This table holds calculated maximum atomic spin moment, density and volume per atom for 10 elemental crystals. The calculations used PBEsol and were run in VASP.

```
crystal      max. spin moment of an atom (μB)  density (g/cm³)  volume per atom (Å³)
Gd (bcc)                                7.036             8.48                 30.81
Gd (fcc)                                6.911             8.58                 30.43
Fe (P4_132)                             2.246             8.61                 10.78
Nd (fcc)                                3.226             8.82                 27.14
Co (Cmcm)                               1.598             8.96                 10.92
Tm (hcp)                                1.200             9.08                 30.89
Tb (hcp)                                5.760             9.08                 29.06
Co (bcc)                                1.699             9.30                 10.53
Co (hcp)                                1.580             9.47                 10.33
Pr (hcp)                                1.752            10.20                 22.87
```

At the top of the maximum atomic spin moment range is Gd (bcc) with 7.036 μB, and at the bottom is Tm with 1.200 μB. Where the maximum atomic spin moment is larger, the density is mostly lower. Against this trend, Pr has a density of 10.20 g/cm³, which is higher than the 9.08 g/cm³ of Tm, although its maximum atomic spin moment of 1.752 μB is larger than the 1.200 μB of Tm.